## The outward shift of the neighbours and density of states near the Fermi level of point defects in crystals that contain sulfur

The table below lists the outward shift of the neighbours and density of states near the Fermi level of 9 point defects in crystals that contain sulfur, which we calculate with rev-vdW-DF2 in VASP.

```
crystal    crystal structure                                           defect  mean outward shift of neighbours (Å)  DOS within 0.4 eV of the Fermi level (states/eV per atom)
NiPtS2                   R3m                     Pt vacancy, cell of 27 atoms                                  −0.2                                                      0.603
NbW2MoS8                Pmm2  S-on-W antisite (site 1 of 2), cell of 24 atoms                                   0.0                                                      0.412
Pt2Te2SeS                 Pm                      S vacancy, cell of 23 atoms                                   0.1                                                      0.374
TiPtSe2S2              P-3m1              Pt-on-Ti antisite, cell of 24 atoms                                   0.0                                                      0.364
PtSeS                   P3m1       Pt vacancy (next to 6 S), cell of 35 atoms                                   0.1                                                      0.354
NbWTe2S2               P-6m2               W-on-Te antisite, cell of 24 atoms                                  −0.1                                                      0.345
HfWSe2S2                P3m1      Se vacancy (next to 3 Hf), cell of 23 atoms                                   0.2                                                      0.259
TaMoS4                 P-6m2       S vacancy (next to 3 Ta), cell of 23 atoms                                   0.2                                                      0.247
TaMoSe2S2              P-6m2                      S vacancy, cell of 23 atoms                                   0.2                                                      0.246
```

The Pt vacancy in NiPtS2 has the highest density of states near the Fermi level in the table, 0.603 states/eV per atom, and the S vacancy in TaMoSe2S2 has the lowest, 0.246 states/eV per atom. Crystals with a higher density of states near the Fermi level tend to have a smaller outward shift of the neighbours, though the relation is not strict. The tendency does not hold for the S vacancy in Pt2Te2SeS and the W-on-Te antisite in NbWTe2S2. With 0.374 states/eV per atom against 0.345 states/eV per atom, the S vacancy in Pt2Te2SeS has the higher density of states near the Fermi level, yet its outward shift of the neighbours is larger: 0.1 Å against −0.1 Å.